This table holds the minimum direct gaps of 13 crystals that contain phosphorus. The numbers come from G0W0@PBE calculations run in VASP. Before these calculations, the structures were relaxed with a different method, r2SCAN. The column with mean atomic mass is not a result of the calculations. It follows directly from the formula.

\begin{tabular}{lrr}
\hline
crystal & minimum direct gap (eV) & mean atomic mass (u) \\
\hline
GaInP2 (P3m1) & 1.410 & 62 \\
AlGa2InP4 (Cm) & 1.950 & 51 \\
InP (wurtzite) & 1.139 & 73 \\
Ga3InP4 (P3m1) & 1.634 & 56 \\
NaCaP (P-62m) & 2.300 & 31 \\
GaP (zinc blende) & 2.683 & 50 \\
AlP (wurtzite) & 3.334 & 29 \\
AlP (zinc blende) & 4.197 & 29 \\
NiSi3P4 (I-42m) & 0.793 & 33 \\
GaB2As2P (P3m1) & 2.098 & 45 \\
Ga2In2AsP3 (Pm) & 0.865 & 67 \\
AlInAsP (P3m1) & 1.891 & 62 \\
Al3InP4 (P-4m2) & 2.233 & 40 \\
\hline
\end{tabular}

AlP (zinc blende) has the largest minimum direct gap in the table, with 4.197 eV. NiSi3P4 has the smallest minimum direct gap, with 0.793 eV. Crystals with a larger minimum direct gap tend to have a lower mean atomic mass. The trend is not strict. For AlInAsP the minimum direct gap is 1.891 eV, for NiSi3P4 it is 0.793 eV. So AlInAsP has the larger minimum direct gap. But the mean atomic mass of AlInAsP (62 u) is higher than that of NiSi3P4 (33 u). Group the crystals by whether they contain aluminium. The 5 that do have a mean minimum direct gap of 2.721 eV. Those that do not have a mean of 1.615 eV.